The table lists volume per atom and formation energy for 15 crystals of space group I4mm that contain germanium, calculated with PBEsol in GPAW 26.7.0. Unlike the other values, the mean atomic mass is not computed. It is derived from the formula.

\begin{tabular}{lrrr}
\hline
crystal & volume per atom (Å³) & formation energy (eV/atom) & mean atomic mass (u) \\
\hline
BaIn2AuGe & 25.2 & -0.5508 & 127.31 \\
CsPtGe3 & 22.2 & -0.2076 & 109.18 \\
SrPtGe3 & 20.3 & -0.6724 & 100.12 \\
SrPdGe3 & 20.3 & -0.6121 & 82.39 \\
SrIrGe3 & 19.9 & -0.5811 & 99.55 \\
SrRhGe3 & 19.8 & -0.6320 & 81.68 \\
LaRhGe3 & 19.4 & -0.8222 & 91.94 \\
Ta3NbGe4Bi2Sb2 & 19.3 & -0.1947 & 132.31 \\
NaRhGe3 & 19.1 & -0.2320 & 68.76 \\
TaNb3Ge4Sn2Sb2 & 18.6 & -0.3451 & 102.59 \\
SrNiGe3 & 18.6 & -0.5276 & 72.84 \\
CdRhGe3 & 18.2 & -0.1043 & 86.64 \\
PtMoGe & 15.2 & -0.1255 & 121.22 \\
Cu8SiGe3 & 13.3 & 0.0116 & 62.86 \\
Cu8Si3Ge & 12.8 & -0.0025 & 55.44 \\
\hline
\end{tabular}

As a tendency, formation energy is lower in crystals whose volume per atom is larger. The tendency does not hold for BaIn2AuGe and LaRhGe3. Although the volume per atom of BaIn2AuGe (25.2 Å³) is larger than that of LaRhGe3 (19.4 Å³), its formation energy (−0.5508 eV/atom) is higher than that of LaRhGe3 (−0.8222 eV/atom). LaRhGe3 and NaRhGe3 have nearly the same volume per atom (19.4 Å³ and 19.1 Å³) but clearly different formation energies (−0.8222 eV/atom and −0.2320 eV/atom).